Calculated volume per atom, formation energy and band gap across crystals that contain sodium

We compute the volume per atom, formation energy and band gap of 16 crystals that contain sodium with PBEsol, using VASP, and collect the results in the table. The formula alone fixes the mean atomic mass, so the calculations do not affect it.

```
crystal             volume per atom (Å³)  mean atomic mass (u)  formation energy (eV/atom)  band gap (eV)
NaLiSb2F12 (R-3m)                   16.7                  31.3                      -2.544          4.903
NaLiICl (P4/mmm)                    24.7                  48.1                      -1.559          4.189
NaLi3Ta4O12 (R32)                   10.9                  48.0                      -2.753          3.095
NaIn2AgSe4 (I-4)                    28.7                  84.5                      -0.558          0.568
Na2Se3 (Cmc2_1)                     23.7                  56.6                      -0.650          0.487
CsNa2CuSe2 (P4mm)                   30.4                  66.7                      -0.512          0.397
NaLiTaNbSe6 (R3)                    22.6                  77.8                      -0.714          0.384
Na5Li (P-3m1)                       33.5                  20.3                       0.027          0.000
Na4SrCS (P-6m2)                     23.3                  32.0                       0.106          0.000
NaW2O4 (spinel)                     11.8                  65.0                      -1.461          0.000
NaAuS2 (I4_1/amd)                   19.1                  71.0                      -0.400          0.000
Na6SeC (R-3m)                       26.8                  28.6                       0.186          0.000
NaAg2BiTe4 (I-42m)                  35.2                 119.8                      -0.092          0.000
NaFeBi2O6 (R3)                      13.5                  59.3                      -1.235          0.000
Na2LiF6 (P321)                      11.4                  18.5                      -1.599          0.000
NaSr2OsS6 (Fm-3m)                   22.1                  58.1                      -0.759          0.000
```

NaAg2BiTe4 shows the largest volume per atom in the table (35.2 Å³), while NaLi3Ta4O12 shows the smallest (10.9 Å³). A higher formation energy tends to go with a larger volume per atom in this set.

NaAuS2 and NaLiICl run against this tendency: NaAuS2 has the higher formation energy of the two (-0.400 eV/atom against -1.559 eV/atom), yet its volume per atom, 19.1 Å³, is smaller than that of NaLiICl, 24.7 Å³. The tendency also fails for Na4SrCS and NaIn2AgSe4. Here Na4SrCS reaches 0.106 eV/atom in formation energy against -0.558 eV/atom for NaIn2AgSe4, so its formation energy is higher, yet its volume per atom is smaller, with 23.3 Å³ against 28.7 Å³. Averaged over the 3 crystals that contain oxygen, the volume per atom comes to 12.1 Å³, against 24.5 Å³ for the rest.